**A look at crystals of space group P-43m through their Young's modulus, density and elastic constant C44**

The table below lists the Young's modulus, density and elastic constant C44 of 21 crystals of space group P-43m, all calculated with MACE-MPA-0 in MACE.

\begin{tabular}{lrrr}
\hline
crystal & Young's modulus (GPa) & density (g/cm³) & C44 (GPa) \\
\hline
Y2Mg3Bi4 & 13 & 5.3 & 1.57 \\
Na3CuI4 & 9 & 3.2 & 3.73 \\
NaLi3TiSe4 & 20 & 2.8 & 4.29 \\
Rb4TiSe4 & 20 & 3.5 & 6.64 \\
Na3CuCl4 & 13 & 2.0 & 6.94 \\
Rb4ZrSe4 & 22 & 3.6 & 7.57 \\
Nb2Cd3Bi4 & 23 & 7.9 & 8.86 \\
Ge3Sn5 & 37 & 5.5 & 17.45 \\
Nb2Cd3Sb4 & 43 & 6.2 & 18.38 \\
Ga3In5Pd4 & 46 & 7.9 & 18.54 \\
Mg3Ni3As4 & 59 & 4.8 & 23.45 \\
Ge5Sn3 & 57 & 5.5 & 27.97 \\
Sn3P4 & 61 & 4.4 & 28.02 \\
MgCu3O4 & 45 & 4.9 & 35.77 \\
Ga3BAs4 & 95 & 5.1 & 47.21 \\
Si3Ge5 & 109 & 4.2 & 54.63 \\
Mg4VN4 & 195 & 3.1 & 71.10 \\
In3BN4 & 170 & 6.8 & 80.35 \\
InB3N4 & 260 & 5.2 & 95.55 \\
V4Fe7RhSi4 & 280 & 7.5 & 126.89 \\
B4PN3 & 267 & 3.2 & 139.38 \\
\hline
\end{tabular}

Compare Y2Mg3Bi4 and InB3N4. Their density hardly differs, at 5.3 g/cm³ and 5.2 g/cm³, while their Young's modulus is clearly apart, at 13 GPa and 260 GPa. There is no evident pattern connecting the density with the Young's modulus among these crystals. Of the crystals in the table, 3 contain sodium. Their mean density is 2.7 g/cm³, against 5.3 g/cm³ for the others.